The table lists the lattice parameter a, formation energy and band gap of 6 crystals of space group I-42m, as calculated with r2SCAN+D3(BJ)-ATM in the unnamed code. No calculation is required for the mean atomic mass, which is determined by the formula.

| crystal | a (Å) | formation energy (eV/atom) | band gap (eV) | mean atomic mass (u) |
|---|---|---|---|---|
| AlGaCu2S4 | 5.231 | -0.885 | 1.36 | 44 |
| ZnAg2SnS4 | 5.455 | -0.530 | 0.69 | 66 |
| GaTlCu2S4 | 5.482 | -0.563 | 0.00 | 66 |
| BaCaSn2O6 | 5.672 | -2.483 | 2.46 | 51 |
| BaCaHf2O6 | 5.728 | -3.644 | 4.71 | 63 |
| BaSrZr2O6 | 5.836 | -3.627 | 4.08 | 50 |

Crystals with a larger lattice parameter a tend to have a lower formation energy. This tendency is not followed by ZnAg2SnS4 and AlGaCu2S4. Although ZnAg2SnS4 has the larger lattice parameter a (5.455 Å against 5.231 Å), its formation energy is higher (-0.530 eV/atom against -0.885 eV/atom).